The table lists 11 films that contain cadmium with their band gap, surface energy and ionisation energy. We calculate all values with PBEsol in the unnamed plane-wave code.

```
crystal,crystal structure,film,band gap (eV),surface energy (J/m²),ionisation energy (eV)
CdHClO(11-20),P6_3mc,5.5 Å,2.88,0.4,7.4
CdF2(110),fluorite,15.2 Å,2.79,0.6,7.4
Be4CdSe2S3(11-20),R3m,5.4 Å,2.27,0.5,6.1
Mg2Cd3Te3Se2(010),Cm,6.7 Å,1.84,0.4,5.5
BeCdHgSe3(11-20),P3m1,6.1 Å,1.49,0.2,5.7
Zn2CdTe3(100),I-4m2,11.0 Å,1.49,0.3,5.1
ZnCdSeS(11-20),R3m,12.0 Å,1.43,0.3,5.7
CdTe(110),zinc blende,13.8 Å,1.21,0.3,5.3
CdAg2SiS4(100),I-42m,11.0 Å,1.16,0.7,6.2
Cd3Hg2SeS4(100),I-4m2,6.3 Å,1.03,0.4,5.4
In4CdSb4S(11-20),R3m,6.8 Å,0.38,0.4,4.8
```

Be4CdSe2S3(11-20) and CdAg2SiS4(100) match closely in ionisation energy, at 6.1 eV and 6.2 eV. In band gap they differ clearly, with 2.27 eV and 1.16 eV. Crystals with a higher ionisation energy mostly have a larger band gap as well. Mg2Cd3Te3Se2(010) has an ionisation energy of 5.5 eV and a band gap of 1.84 eV. CdAg2SiS4(100) has a higher ionisation energy, 6.2 eV. Its band gap, 1.16 eV, is nonetheless smaller. This pair goes against the trend.